The table lists 7 crystals of space group R3 that contain oxygen. For each, it gives the elastic constant C33, formation energy, lattice parameter c and mean nearest-neighbour distance. All values were calculated with r2SCAN+rVV10 in the unnamed plane-wave code.

```
crystal    C33 (GPa)  formation energy (eV/atom)   c (Å)  mean nearest-neighbour distance (Å)
YScAl2O6         271                     -3.5142  13.516                               1.9650
MgZnGe2O6        300                     -2.1192  13.762                               1.8908
MgHf2ZnO6        242                     -3.1681  14.027                               2.0283
MgZnSn2O6        240                     -2.0854  14.033                               2.0281
YSc2AlO6         267                     -3.6837  14.105                               1.9953
PbSb2O6          184                     -1.3324  14.276                               2.0390
SnSb2O6          161                     -1.3739  14.505                               2.0238
```

The top value of the elastic constant C33 belongs to MgZnGe2O6: 300 GPa. The bottom value belongs to SnSb2O6: 161 GPa. Compare the elastic constant C33 with the lattice parameter c. Crystals with a higher elastic constant C33 mostly have a smaller lattice parameter c. This is a tendency, not a rule. An exception is MgZnGe2O6 compared with YScAl2O6. Its elastic constant C33 is higher: 300 GPa versus 271 GPa. Its lattice parameter c is larger: 13.762 Å versus 13.516 Å.